The table lists the minimum optical phonon frequency and mean nearest-neighbour distance of 7 crystals that contain barium, all calculated with AM05 in Quantum ESPRESSO 7.5.

```
crystal         structure  min. optical phonon at Γ (cm⁻¹)  mean nearest-neighbour distance (Å)
BaTiO3                R3m                            163.3                                2.051
BaGeO3               Amm2                             93.0                                1.965
BaZrO3   cubic perovskite                             92.8                                2.272
Ba2PCl               R-3m                             71.5                                3.215
BaLiSb              P-6m2                             69.3                                3.052
BaLiBi              P-6m2                             58.4                                3.109
Ba2PI                R-3m                             51.7                                3.310
```

The mean nearest-neighbour distance spans from BaGeO3, at 1.965 Å, to Ba2PI, at 3.310 Å. A larger mean nearest-neighbour distance usually comes with a lower minimum optical phonon frequency here, with some exceptions. BaTiO3 breaks this: its mean nearest-neighbour distance is larger than that of BaGeO3, 2.051 Å against 1.965 Å, yet its minimum optical phonon frequency is higher, 163.3 cm⁻¹ against 93.0 cm⁻¹.